Computed effective hole mass, density, elastic constant C44 and elastic constant C11 across crystals of space group I4/mmm

Below are the effective hole mass, density, elastic constant C44 and elastic constant C11 of 9 crystals of space group I4/mmm. All values come from PBE calculations run in the unnamed plane-wave code.

| crystal | hole mass (mₑ) | density (g/cm³) | C44 (GPa) | C11 (GPa) |
|---|---|---|---|---|
| Na4LiH5 | 0.81 | 1.323 | 24.5 | 54.3 |
| Na4MgTe2Cl2 | 0.54 | 3.091 | 11.8 | 49.1 |
| Na4MgTe2Br2 | 0.54 | 3.476 | 11.8 | 50.3 |
| Cs2RbI3 | 1.37 | 3.489 | 2.5 | 13.8 |
| LiAgS | 1.34 | 3.521 | 1.3 | 44.2 |
| Cs2RbF3 | 2.11 | 4.170 | 8.5 | 34.8 |
| Y2ScAlN4 | 0.36 | 4.980 | 138.5 | 315.9 |
| Sc3Ga2N5 | 0.29 | 5.260 | 156.7 | 374.9 |
| TaNbAl2Pb4O12 | 0.49 | 8.922 | 103.7 | 314.5 |

Crystals with a higher elastic constant C44 mostly have a higher elastic constant C11 as well, though not in every case. Against this trend, Cs2RbI3 has a higher elastic constant C44 than LiAgS (2.5 GPa and 1.3 GPa), but its elastic constant C11 of 13.8 GPa is lower than the 44.2 GPa of LiAgS. At 156.7 GPa, the elastic constant C44 of Sc3Ga2N5 is the highest in the set, while LiAgS comes lowest with 1.3 GPa.

Calculations with PBE tend to give slightly larger volumes than measured, and hence slightly lower densities.